Calculations with VASP at the PBEsol level have now been completed for 6 fluorine interstitials in crystals that contain silicon, and the table gives their maximum shift of a host atom, maximum gap near the Fermi level and defect formation energy.

\begin{tabular}{lrrrrr}
\hline
crystal & crystal structure & defect & max. shift of a host atom (Å) & max. gap near the Fermi level (eV) & defect formation energy (eV) \\
\hline
Hf2SiGeO8 & I-4 & F interstitial, cell of 25 atoms & 0.611 & 3.727 & 1.82 \\
Mg2SiGeO6 & Cm & F interstitial, cell of 31 atoms & 1.179 & 2.837 & 0.59 \\
MgZnSi2O6 & R3 & F interstitial, cell of 41 atoms & 1.016 & 2.085 & 2.15 \\
Si2GeN4 & Imma & F interstitial, cell of 29 atoms & 0.107 & 1.810 & 1.95 \\
Si5Ge & P3m1 & F interstitial, cell of 25 atoms & 0.031 & 0.523 & -1.42 \\
Si & diamond & F interstitial, cell of 33 atoms & 0.582 & 0.319 & -1.56 \\
\hline
\end{tabular}

For maximum shift of a host atom, the range runs from 0.031 Å for the F interstitial in Si5Ge up to 1.179 Å for the F interstitial in Mg2SiGeO6. Where the maximum gap near the Fermi level is larger, the maximum shift of a host atom is usually larger too. The trend does not hold for the F interstitial in Hf2SiGeO8 and the F interstitial in Mg2SiGeO6. Although the F interstitial in Hf2SiGeO8 has the larger maximum gap near the Fermi level (3.727 eV against 2.837 eV), its maximum shift of a host atom is smaller: 0.611 Å against 1.179 Å.

Here the defects carry no charge, and the energies assume exchange of atoms with the pure elements.